## Table of ionisation energy and minimum direct gap for films with (100) faces

The table lists the calculated ionisation energy and minimum direct gap of 18 films with (100) faces. All values were obtained with HSE06@PBE in GPAW. Before these calculations, all structures had been relaxed with PBE.

| crystal | crystal structure | film | ionisation energy (eV) | minimum direct gap (eV) |
|---|---|---|---|---|
| LiP5(100) | Pna2_1 | 15.7 Å | 4.900 | 1.551 |
| NaBiS2(100) | Fdd2 | 10.2 Å | 5.352 | 1.654 |
| SiGe(100) | Pmna | 4.0 Å, H-capped | 5.436 | 2.705 |
| Al2SeS(100) | Pmn2_1 | 9.4 Å | 5.616 | 1.977 |
| Ga2TeS2(100) | I4_1md | 14.5 Å | 5.816 | 2.717 |
| AlGa4P5(100) | Imm2 | 7.8 Å | 5.907 | 2.029 |
| Al4GaP5(100) | I-4 | 8.7 Å | 5.978 | 1.633 |
| HfO2(100) | P4_2/nmc | 10.8 Å | 7.061 | 5.541 |
| Zr3S2O4(100) | – | 7 Å, S at the surface | 7.198 | 2.605 |
| Ta2O5(100) | Cmmm | 9.7 Å | 7.341 | 4.255 |
| KClO3(100) | Pnma | 13.8 Å | 7.633 | 7.019 |
| SnSiO4(100) | Pmn2_1 | 9.0 Å | 7.733 | 1.960 |
| NbGaO4(100) | Cmmm | 9.8 Å | 8.076 | 2.274 |
| SiO2(100) | Pna2_1 | 10.3 Å | 8.313 | 4.168 |
| ZrO2(100) | Pca2_1 | 13.3 Å | 8.436 | 5.498 |
| ZrHfO4(100) | Cmmm | 13.8 Å | 8.565 | 5.629 |
| SiGeO4(100) | C2 | 4.2 Å | 9.554 | 6.258 |
| MgZnF4(100) | P-42_1m | 9.5 Å | 10.928 | 6.913 |

In the table, the ionisation energy of MgZnF4(100) (10.928 eV) is the highest, and that of LiP5(100) (4.900 eV) the lowest. Ordering the crystals by minimum direct gap shows that the ionisation energy is generally higher where the minimum direct gap is larger.

The tendency does not hold for Ga2TeS2(100) compared with SnSiO4(100). Although the minimum direct gap of Ga2TeS2(100) is larger, at 2.717 eV against 1.960 eV, its ionisation energy of 5.816 eV is lower than the 7.733 eV of SnSiO4(100). Likewise, HfO2(100) has a larger minimum direct gap than NbGaO4(100) (5.541 eV against 2.274 eV) and still shows a lower ionisation energy (7.061 eV against 8.076 eV). The minimum direct gap of KClO3(100), 7.019 eV, is close to that of MgZnF4(100), 6.913 eV. Their ionisation energies differ clearly: 7.633 eV against 10.928 eV. For the 3 crystals that contain phosphorus, the mean ionisation energy is 5.595 eV. The remaining entries average 7.537 eV.